Here are the bulk modulus, Young's modulus, elastic constant C44 and Poisson's ratio for 12 crystals that contain aluminium. All values were calculated with MACE-MPA-0, using MACE.

| crystal | bulk modulus (GPa) | Young's modulus (GPa) | C44 (GPa) | Poisson's ratio |
|---|---|---|---|---|
| TiAlO3 (R3c) | 197 | 214.12 | 75 | 0.3191 |
| TiAlMoC (P6_3mc) | 196 | 269.18 | 111 | 0.2711 |
| LuYAl2O6 (P-3m1) | 172 | 218.39 | 139 | 0.2883 |
| Al2Ga3InN6 (P3m1) | 162 | 229.56 | 74 | 0.2644 |
| Zn2AlInO5 (P6_3/mmc) | 154 | 137.97 | 43 | 0.3502 |
| TiAl3Co3Mo (R-3m) | 146 | 158.52 | 49 | 0.3187 |
| TiAlNiAg (P4mm) | 123 | 130.63 | 71 | 0.3229 |
| Sr3Al2O6 (I4/mmm) | 120 | 176.09 | 70 | 0.2553 |
| AlRuBi2O6 (R-3) | 113 | 123.85 | 48 | 0.3181 |
| AlGaPN (R3m) | 88 | 110.65 | 40 | 0.2915 |
| Al4SbAs3 (P-43m) | 70 | 79.83 | 43 | 0.3107 |
| Al4As3PO16 (I-4) | 23 | 45.15 | 16 | 0.1697 |

- The lowest bulk modulus belongs to Al4As3PO16, at 23 GPa. The highest belongs to TiAlO3, at 197 GPa.
- Crystals with a higher Young's modulus mostly have a higher bulk modulus as well.
- This does not hold for Al2Ga3InN6 and TiAlO3. Although Al2Ga3InN6 has a higher Young's modulus, 229.56 GPa against 214.12 GPa, its bulk modulus of 162 GPa is lower than the 197 GPa of TiAlO3.
- Of Sr3Al2O6 and Zn2AlInO5, Sr3Al2O6 has the higher Young's modulus, 176.09 GPa to 137.97 GPa, and still its bulk modulus (120 GPa) is lower than that of Zn2AlInO5 (154 GPa). So this pair breaks the tendency too.
- The 4 crystals that contain titanium have a mean bulk modulus of 166 GPa, the others one of 113 GPa.